Calculated values of distance to the site's neighbours, change in volume per atom, gap between filled and empty levels and maximum atomic spin moment for carbon-doped crystals

For 10 carbon-doped crystals, we calculated the distance to the site's neighbours, change in volume per atom, gap between filled and empty levels and maximum atomic spin moment with PBE, using Quantum ESPRESSO. The results are given below.

| crystal | crystal structure | defect | mean distance to neighbours (Å) | change in volume (%) | gap between filled and empty levels (eV) | max. spin moment of an atom (μB) |
|---|---|---|---|---|---|---|
| ScAl2N3 | P-3m1 | C-doped, cell of 36 atoms | 2.14 | 0.75 | 0.00 | 0.304 |
| Hf3Si3N8 | R3 | C-doped, cell of 28 atoms | 1.92 | -0.10 | 0.45 | 0.316 |
| Si2GeN4 | Pm | C-doped, cell of 28 atoms | 1.85 | 1.12 | 0.59 | 0.398 |
| Si2N2O | Cmc2_1 | C-doped, cell of 30 atoms | 1.82 | 1.44 | 1.37 | 0.399 |
| Si5Ge7N16 | P1 | C-doped, cell of 28 atoms | 1.88 | 1.22 | 0.93 | 0.411 |
| ScInN2 | P3m1 | C-doped, +3.6% biaxial strain in the (0001) plane, cell of 36 atoms | 2.21 | 0.37 | 0.34 | 0.423 |
| SiGe5N8 | Pm | C-doped, cell of 28 atoms | 1.90 | 1.09 | 0.66 | 0.434 |
| Zr3Ge3N8 | R3 | C-doped, cell of 28 atoms | 2.05 | 1.66 | 0.73 | 0.504 |
| CsLaNF | R3m | C-doped, cell of 28 atoms | 2.53 | 1.11 | 0.00 | 0.566 |
| Sr2BrN | R-3m | C-doped, cell of 28 atoms | 2.73 | 1.47 | 0.42 | 0.581 |

- C-doped Si2GeN4 and C-doped Si2N2O are close in distance to the site's neighbours (1.85 Å versus 1.82 Å) but differ clearly in gap between filled and empty levels (0.59 eV versus 1.37 eV).
- Where the distance to the site's neighbours is larger, the gap between filled and empty levels is usually smaller.
- Compared with C-doped ScAl2N3, C-doped Sr2BrN has a larger distance to the site's neighbours (2.73 Å against 2.14 Å) but a larger gap between filled and empty levels (0.42 eV against 0.00 eV), contrary to the trend.
- The comparison of C-doped Zr3Ge3N8 with C-doped Si2GeN4 gives another counterexample. Of the two, C-doped Zr3Ge3N8 has the larger distance to the site's neighbours, 2.05 Å against 1.85 Å. Its gap between filled and empty levels, however, is larger than that of C-doped Si2GeN4, 0.73 eV against 0.59 eV.